### Computed volume per atom and formation energy, crystals that contain molybdenum

The table below lists the volume per atom and formation energy of 15 crystals that contain molybdenum, which we calculate with PBE in VASP 6.6.1. Unlike the other values, the mean atomic mass follows directly from the formula.

```
crystal            mean atomic mass (u)  volume per atom (Å³)  formation energy (eV/atom)
TaW2MoP4 (P-6m2)                     96                 14.91                       -0.61
NbMoO4 (Cmmm)                        42                 11.58                       -2.20
Ti2NbMoO8 (Pm)                       34                 11.22                       -2.62
ZrNiMoSi2 (I-4m2)                    60                 15.42                       -0.49
VW2MoSi8 (P2/m)                      62                 13.46                       -0.40
Co3Mo3B (Fd-3m)                      68                 12.29                       -0.03
NbV2MoSe8 (Pmmm)                     77                 21.86                       -0.48
MnMo2B2 (P4/mbm)                     54                 10.61                       -0.47
NiMo5 (P-6m2)                        90                 15.23                        0.33
TbFe9Mo3 (Imm2)                      73                 13.50                       -0.01
AlMo6Si (Pm-3)                       79                 15.06                       -0.28
La2MoO6 (I-42m)                      52                 16.79                       -2.93
TiMo2N3 (P-3m1)                      47                  9.96                       -0.80
Zr2Nb2MoC5 (R-3m)                    52                 11.75                       -0.59
FeMoGe (Pnma)                        75                 13.57                       -0.06
```

- The formation energy ranges from -2.93 eV/atom for La2MoO6 to 0.33 eV/atom for NiMo5.
- In most cases, a higher mean atomic mass goes together with a higher formation energy.
- One departure is seen for TaW2MoP4, whose mean atomic mass of 96 u is higher than the 68 u of Co3Mo3B, while its formation energy of -0.61 eV/atom is lower than the -0.03 eV/atom of Co3Mo3B.
- We see the same break for AlMo6Si compared with TbFe9Mo3. The mean atomic mass of AlMo6Si is higher, at 79 u against 73 u for TbFe9Mo3, while its formation energy is lower, at -0.28 eV/atom against -0.01 eV/atom.
- For the 3 crystals that contain oxygen, the mean formation energy is -2.58 eV/atom. For all others it is -0.32 eV/atom.

Volumes from PBE tend to come out slightly larger than measured ones, which makes the densities slightly too low.